I calculated the minimum direct gap, effective hole mass and effective electron mass of 9 crystals of four elements with PBE, using VASP 6.6.1, and collect the results in the table below.

| crystal | minimum direct gap (eV) | hole mass (mₑ) | electron mass (mₑ) |
|---|---|---|---|
| Cd3HgSe2S2 (Pm) | 0.25 | 0.13 | 0.05 |
| Al2Ga3As3P2 (Imm2) | 1.23 | 0.20 | 0.09 |
| Mg2Pb3Se2S3 (R3m) | 0.84 | 0.23 | 0.32 |
| YSc2AlN4 (I-4m2) | 0.45 | 0.35 | 0.25 |
| ZrSn2Pb3O9 (Cmm2) | 2.60 | 0.82 | 0.50 |
| Si2GeSnO8 (Cmmm) | 2.16 | 1.41 | 0.28 |
| Na6IClO2 (P4/mmm) | 1.98 | 1.52 | 0.31 |
| Zr2HfGeO8 (Imm2) | 2.12 | 1.89 | 0.64 |
| La2SnPbO6 (R-3) | 3.00 | 1.96 | 1.10 |

As a rule, though not without exception, a crystal with a larger minimum direct gap also has a larger effective hole mass here. I find a departure from this tendency in Al2Ga3As3P2 and YSc2AlN4. The minimum direct gap is 1.23 eV for Al2Ga3As3P2 and 0.45 eV for YSc2AlN4, so it is larger for Al2Ga3As3P2, yet the effective hole mass of Al2Ga3As3P2, 0.20 mₑ, is smaller than the 0.35 mₑ of YSc2AlN4. Of the crystals in the table, 5 contain oxygen. Their minimum direct gap averages 2.37 eV, against 0.69 eV for all others.